### The density of states near the Fermi level and defect formation energy of point defects in crystals that contain magnesium

This table collects calculated values of density of states near the Fermi level and defect formation energy for 17 point defects in crystals that contain magnesium. The calculations used r2SCAN as implemented in the unnamed code.

\begin{tabular}{lrrrr}
\hline
crystal & crystal structure & defect & DOS within 0.4 eV of the Fermi level (states/eV per atom) & defect formation energy (eV) \\
\hline
MgAl3B8 & Pmmm & Mg-on-Al antisite (site 2 of 2), cell of 48 atoms & 0.1 & -0.70 \\
MgGeSbN & P3m1 & Ge interstitial, cell of 37 atoms & 0.1 & 1.40 \\
CaMgSi2Ge2 & R3m & C interstitial, cell of 25 atoms & 0.1 & 1.81 \\
Mg4P2Se & P4/mmm & P vacancy, cell of 27 atoms & 0.2 & 0.17 \\
MgZn2As2P4 & P-42m & Mg vacancy, cell of 35 atoms & 0.3 & 1.74 \\
MgAl2Cu & Cmcm & Mg vacancy, cell of 31 atoms & 0.3 & 1.42 \\
La2MgZn3Al4 & P-4m2 & Mg-on-Al antisite (site 2 of 3), cell of 30 atoms & 0.3 & 0.45 \\
Mg2Pd3Si & R-3m & Pd-on-Si antisite, cell of 24 atoms & 0.3 & 1.81 \\
Ba4Mg2In2Si3Ge & Fmm2 & Ge-on-Mg antisite (next to 1 Ge and 2 Si), cell of 24 atoms & 0.3 & -0.21 \\
LiMg14Sn & Amm2 & Mg vacancy (site 6 of 7), cell of 31 atoms & 0.4 & 0.74 \\
Mg4Pd3 & R-3 & Mg vacancy (next to 2 Mg and 6 Pd), cell of 27 atoms & 0.4 & -0.91 \\
Mg3ZnIn2 & P-62m & H interstitial, cell of 37 atoms & 0.4 & 0.29 \\
Mg2Ga3Ru & R-3m & Mg vacancy, cell of 23 atoms & 0.4 & 1.30 \\
Li2Mg & Cmcm & Li-on-Mg antisite, cell of 36 atoms & 0.5 & -0.01 \\
La2MgIn9 & P-3m1 & La interstitial, cell of 37 atoms & 0.5 & -1.91 \\
LaMgGa & P-62m & La-on-Ga antisite (next to 6 La and 3 Mg), cell of 27 atoms & 0.6 & 3.27 \\
YMgAg & P-62m & Mg vacancy, cell of 26 atoms & 0.8 & 1.54 \\
\hline
\end{tabular}

The defect formation energy and the density of states near the Fermi level show no clear relation in this table. The 3 crystals that contain indium have a mean defect formation energy of -0.61 eV. The others average 1.00 eV. Of all crystals in the table, the La-on-Ga antisite in LaMgGa has the highest defect formation energy, at 3.27 eV. The lowest defect formation energy belongs to the La interstitial in La2MgIn9, at -1.91 eV. All defects considered here carry no charge. Their energies are given for exchange of atoms with the pure elements.